# Calculated values: Debye temperature and formation energy of crystals that contain hafnium

Here are Debye temperature and formation energy of 9 crystals that contain hafnium. Every number comes from a SevenNet-l3i5 calculation in SevenNet.

```
crystal     structure  elastic Debye temperature (K)  formation energy (eV/atom)
HfNb2N3          C2/m                            441                       -1.23
Hf2SiSnO8       I-4m2                            447                       -2.75
Ba3Zr2HfO9     P4/mmm                            494                       -3.28
ZrHfCrN3         P3m1                            387                       -1.22
HfV2MoN4         P2/m                            521                       -0.98
ZrHfSe4        P2_1/m                            225                       -1.26
ZrHfSiGeO8         P2                            549                       -2.80
HfTiCd2O6          R3                            424                       -2.37
HfC         rock salt                            525                       -1.00
```

The formation energy of HfV2MoN4 is the highest in the set (-0.98 eV/atom), and that of Ba3Zr2HfO9 is the lowest (-3.28 eV/atom). There is no discernible trend of formation energy with Debye temperature among these entries. 4 of the crystals contain oxygen. Their mean formation energy is -2.80 eV/atom, compared with -1.14 eV/atom for the rest. Not all of these crystals are necessarily makeable. The calculations don't address that, and some exist only on paper.